# Mean nearest-neighbour distance and net spin moment per atom computed for single layers

The data set contains 6 single layers. For each, the mean nearest-neighbour distance and net spin moment per atom were calculated with PBE, using CP2K 2026.2.

```
crystal	mean nearest-neighbour distance (Å)	net moment per atom (μB)
V2TeSe3	2.55	0.3
VSe2	2.51	0.3
VSnS4	2.44	0.1
CrCl3	2.36	0.8
CrS2	2.36	0.7
ScFeCl2O2	2.19	0.8
```

Across the table, the mean nearest-neighbour distance mostly falls as the net spin moment per atom rises, though not in every case. The tendency does not hold for V2TeSe3 and VSnS4. Although the net spin moment per atom of V2TeSe3 is larger (0.3 μB compared with 0.1 μB), its mean nearest-neighbour distance, 2.55 Å, is larger than that of VSnS4, 2.44 Å. Of the crystals listed, V2TeSe3 has the largest mean nearest-neighbour distance (2.55 Å) and ScFeCl2O2 the smallest (2.19 Å).